## Crystals that contain aluminium: Debye temperature, mean nearest-neighbour distance and Poisson's ratio

This table covers 8 crystals that contain aluminium. For each crystal it gives Debye temperature, mean nearest-neighbour distance and Poisson's ratio. The values come from PBEsol calculations run in VASP.

```json
[
  {"crystal": "LaScAl4 (F-43m)", "elastic Debye temperature (K)": 403, "mean nearest-neighbour distance (Å)": 2.9250, "Poisson's ratio": 0.2623},
  {"crystal": "AlIn2Sb2As (P3m1)", "elastic Debye temperature (K)": 227, "mean nearest-neighbour distance (Å)": 2.6382, "Poisson's ratio": 0.2939},
  {"crystal": "Al2In2Sb3As (Pm)", "elastic Debye temperature (K)": 232, "mean nearest-neighbour distance (Å)": 2.6358, "Poisson's ratio": 0.2940},
  {"crystal": "Al4Ru3Os (Im-3m)", "elastic Debye temperature (K)": 497, "mean nearest-neighbour distance (Å)": 2.5822, "Poisson's ratio": 0.2794},
  {"crystal": "AlIn4P5 (I-4m2)", "elastic Debye temperature (K)": 322, "mean nearest-neighbour distance (Å)": 2.4950, "Poisson's ratio": 0.2891},
  {"crystal": "Al3Fe2Ni (P-3m1)", "elastic Debye temperature (K)": 664, "mean nearest-neighbour distance (Å)": 2.4478, "Poisson's ratio": 0.2283},
  {"crystal": "Al2Ga2AsP3 (Amm2)", "elastic Debye temperature (K)": 435, "mean nearest-neighbour distance (Å)": 2.3720, "Poisson's ratio": 0.2592},
  {"crystal": "BaSr2Al3Ge3H3 (R3)", "elastic Debye temperature (K)": 374, "mean nearest-neighbour distance (Å)": 2.1303, "Poisson's ratio": 0.1864}
]
```

Sorting by mean nearest-neighbour distance gives a rough picture of the Poisson's ratio. Crystals with a larger mean nearest-neighbour distance mostly also have a higher Poisson's ratio. The tendency does not hold for every pair. For LaScAl4, the mean nearest-neighbour distance is larger than for Al2In2Sb3As (2.9250 Å and 2.6358 Å), but the Poisson's ratio is lower (0.2623 and 0.2940). Not all of these crystals are known to be makeable. Some exist only on paper, and calculations of this kind do not settle the question.